I calculated the electron affinity and band gap of 12 films with (100) faces with WC, using SIESTA, and collect the results in the table below. All calculations start from structures that I relaxed previously with PBEsol.

| crystal | crystal structure | film | electron affinity (eV) | band gap (eV) |
|---|---|---|---|---|
| MgTaNbO6(100) | P-42_1m | 9.5 Å | 5.017 | 2.75 |
| TaCrO4(100) | Pmn2_1 | 7.6 Å | 4.990 | 0.15 |
| TiCrO4(100) | Pmn2_1 | 4.4 Å | 4.615 | 0.45 |
| BiSbSe3(100) | Pnma | 5.8 Å | 4.441 | 0.93 |
| Ga3Sb2As(100) | Imm2 | 8.4 Å | 3.829 | 0.78 |
| GaIn4Sb5(100) | Imm2 | 9.1 Å | 3.734 | 0.74 |
| ZnO(100) | P4_2/mnm | 5.5 Å | 3.548 | 1.74 |
| Si5Ge(100) | Imm2 | 7.7 Å, H-capped | 3.537 | 1.11 |
| Mg3Br4F2(100) | I4/mmm | 11.6 Å | 3.531 | 3.59 |
| HfTiO4(100) | C2/m | 10.1 Å | 3.489 | 2.25 |
| MgSiO3(100) | C2/m | 15.5 Å | 3.378 | 3.17 |
| Y2O3(100) | – | 11 Å, O at the surface | 1.378 | 3.65 |

At 5.017 eV, the electron affinity of MgTaNbO6(100) is the largest in the table. The smallest electron affinity, 1.378 eV, belongs to Y2O3(100). I observe a general tendency for the band gap to be smaller in crystals whose electron affinity is larger, with some exceptions. An exception is MgTaNbO6(100): its electron affinity of 5.017 eV is larger than that of GaIn4Sb5(100) (3.734 eV), but its band gap is larger, 2.75 eV compared with 0.74 eV. Although the electron affinity is almost equal for MgTaNbO6(100) (5.017 eV) and TaCrO4(100) (4.990 eV), the band gap is 2.75 eV for the former and 0.15 eV for the latter.